**Table of maximum gap near the Fermi level and distance to the site's neighbours for point defects in crystals that contain bismuth**

The table lists maximum gap near the Fermi level and distance to the site's neighbours for 8 point defects in crystals that contain bismuth, calculated with r2SCAN in GPAW.

```
crystal     crystal structure                      defect  max. gap near the Fermi level (eV)  mean distance to neighbours (Å)
NaBiF4                   R-3m  Cd-doped, cell of 24 atoms                                 5.1                           2.3775
Si3Bi2O9               P6_3/m  Se-doped, cell of 28 atoms                                 3.5                           2.2423
Bi2O3                    P31c                    12.5% Cd                                 2.1                           2.2916
Bi2S2O                      –              12.5% P, sheet                                 0.9                           2.5679
HfCoBi           half-Heusler  Ru-doped, cell of 24 atoms                                 0.8                           2.7254
Li2Mg2BiAs              P-4m2                    12.5% Sn                                 0.8                           2.8114
GeSnBi4Se8                  –               25% Pb, sheet                                 0.6                           3.0879
BaMg2Bi2                P-3m1                      25% Sn                                 0.6                           2.9581
```

A larger maximum gap near the Fermi level mostly goes with a smaller distance to the site's neighbours. This does not hold for Cd-doped NaBiF4 and Se-doped Si3Bi2O9. Although Cd-doped NaBiF4 has the larger maximum gap near the Fermi level (5.1 eV against 3.5 eV), its distance to the site's neighbours of 2.3775 Å is larger than the 2.2423 Å of Se-doped Si3Bi2O9.